The table lists the minimum direct gap and effective hole mass of 13 crystals that contain gallium, calculated with TPSS in VASP 6.6.1. Geometries were taken from a preceding PBE relaxation. The mean atomic mass column is obtained from composition alone, not from the calculations.

<table>
<tr><th>crystal</th><th>structure</th><th>minimum direct gap (eV)</th><th>mean atomic mass (u)</th><th>hole mass (mₑ)</th></tr>
<tr><td>ScAl2GaO6</td><td>R3</td><td>4.629</td><td>26.46</td><td>1.671</td></tr>
<tr><td>Al2Ga3As4P</td><td>R3m</td><td>1.019</td><td>59.38</td><td>0.151</td></tr>
<tr><td>ScAlGa2N4</td><td>P4mm</td><td>0.945</td><td>33.43</td><td>0.322</td></tr>
<tr><td>AlGa2InAs4</td><td>Cm</td><td>0.385</td><td>72.62</td><td>0.072</td></tr>
<tr><td>AlGa2InP4</td><td>Cm</td><td>1.597</td><td>50.64</td><td>0.236</td></tr>
<tr><td>AlGaIn2N4</td><td>Cm</td><td>0.660</td><td>47.80</td><td>0.252</td></tr>
<tr><td>Al3GaB2N6</td><td>P3m1</td><td>3.314</td><td>21.36</td><td>0.757</td></tr>
<tr><td>Zn3Ga2O6</td><td>R3m</td><td>0.933</td><td>39.23</td><td>0.905</td></tr>
<tr><td>YGa2B3N6</td><td>P3m1</td><td>1.111</td><td>28.74</td><td>0.595</td></tr>
<tr><td>AlGaInAs3</td><td>Imm2</td><td>0.437</td><td>72.72</td><td>0.086</td></tr>
<tr><td>LuAl2GaO6</td><td>R3</td><td>4.307</td><td>39.47</td><td>1.628</td></tr>
<tr><td>Al2GaAs2P</td><td>Imm2</td><td>1.756</td><td>50.75</td><td>0.237</td></tr>
<tr><td>ScGaIn2O6</td><td>R3</td><td>2.477</td><td>44.03</td><td>2.048</td></tr>
</table>

- The effective hole mass of ScGaIn2O6, 2.048 mₑ, is the maximum of the set. The minimum, 0.072 mₑ, belongs to AlGa2InAs4.
- In most cases the effective hole mass is smaller where the mean atomic mass is higher.
- ScGaIn2O6 deviates from this trend: its mean atomic mass (44.03 u) exceeds that of Al3GaB2N6 (21.36 u), yet its effective hole mass (2.048 mₑ) is larger than that of Al3GaB2N6 (0.757 mₑ).
- The tendency is also broken by LuAl2GaO6 relative to YGa2B3N6: mean atomic mass of 39.47 u against 28.74 u, but effective hole mass of 1.628 mₑ against 0.595 mₑ, so the effective hole mass of LuAl2GaO6 is larger despite its higher mean atomic mass.
- Averaged over the 4 crystals that contain oxygen, the effective hole mass is 1.563 mₑ. The other crystals average 0.301 mₑ.